Listed here are 18 films with (010) faces and their mean nearest-neighbour distance and surface energy, each value calculated by MACE with MACE-MPA-0+D3(BJ).

| crystal | crystal structure | film | mean nearest-neighbour distance (Å) | surface energy (J/m²) |
|---|---|---|---|---|
| TaNO(010) | P2_1/c | 10.1 Å | 1.9807 | 3.068 |
| Li2HfO3(010) | C2/c | 13.4 Å | 2.0207 | 2.856 |
| Al2GaN3(010) | Imm2 | 14.1 Å | 1.8751 | 2.590 |
| HfO2(010) | Pca2_1 | 10.0 Å | 2.0577 | 2.044 |
| Ge2SnN4(010) | P2_1/m | 4.8 Å | 1.8455 | 1.748 |
| LiGaO2(010) | Pna2_1 | 9.6 Å | 1.8511 | 1.535 |
| TaAlO4(010) | Pbcn | 17.1 Å | 1.8605 | 1.462 |
| HfSnO4(010) | Cmmm | 10.2 Å | 2.0282 | 1.435 |
| Al2GaP3(010) | Imm2 | 17.4 Å | 2.3422 | 1.115 |
| AlInCu2O4(010) | C2/m | 7.6 Å | 1.8829 | 1.112 |
| ZrTiPb2O6(010) | Amm2 | 16.0 Å | 2.0486 | 0.988 |
| Al3As2P(010) | Imm2 | 11.9 Å | 2.3765 | 0.874 |
| Ga2AsP(010) | Cm | 17.6 Å | 2.3739 | 0.856 |
| GaAlAs2(010) | Cm | 17.9 Å | 2.4440 | 0.802 |
| NbBiO4(010) | P2/c | 17.2 Å | 1.9969 | 0.682 |
| BaSr4O5(010) | Immm | 5.2 Å | 2.4539 | 0.639 |
| GaIn2Sb2As(010) | Cm | 4.5 Å | 2.5803 | 0.540 |
| K3Na2Cl5(010) | Immm | 12.1 Å | 2.9436 | 0.241 |

A larger mean nearest-neighbour distance generally goes with a lower surface energy here, though not in every case. Compare HfO2(010) and AlInCu2O4(010). HfO2(010) has a larger mean nearest-neighbour distance (2.0577 Å vs 1.8829 Å), but its surface energy is higher: 2.044 J/m² vs 1.112 J/m². Similar mean nearest-neighbour distance, different surface energy: Li2HfO3(010) at 2.0207 Å and 2.856 J/m², NbBiO4(010) at 1.9969 Å and 0.682 J/m².